Comparison of crystals that contain fluorine by mean nearest-neighbour distance, formation energy and band gap

The table lists mean nearest-neighbour distance, formation energy and band gap for 7 crystals that contain fluorine, calculated with r2SCAN+D3(BJ) in GPAW. The calculations do not produce the mean atomic mass. The formula determines it.

| crystal | structure | mean atomic mass (u) | mean nearest-neighbour distance (Å) | formation energy (eV/atom) | band gap (eV) |
|---|---|---|---|---|---|
| TiN2O6F2 | P-3m1 | 19 | 1.398 | -0.83 | 1.7 |
| TiAs2O6F2 | P-3m1 | 30 | 1.697 | -1.99 | 2.9 |
| SrBiS2F | P4/nmm | 76 | 2.555 | -2.07 | 1.0 |
| CsNaF2 | P4/mmm | 48 | 2.785 | -2.66 | 4.7 |
| NaBiF4 | R-3m | 51 | 2.332 | -2.70 | 5.0 |
| TiP2O6F2 | P-3m1 | 22 | 1.559 | -2.73 | 2.8 |
| NbF4 | I4/mmm | 34 | 1.931 | -3.18 | 0.0 |

Of all entries, CsNaF2 has the largest mean nearest-neighbour distance, 2.785 Å, and TiN2O6F2 the smallest, 1.398 Å. A higher mean atomic mass mostly goes with a larger mean nearest-neighbour distance.

Not every pair follows the rule. The mean atomic mass of SrBiS2F is higher than that of CsNaF2, 76 u against 48 u, yet its mean nearest-neighbour distance, 2.555 Å, is smaller than that of CsNaF2, 2.785 Å. Down one group, the mean nearest-neighbour distance rises at each step: TiN2O6F2 1.398 Å, TiP2O6F2 1.559 Å, TiAs2O6F2 1.697 Å.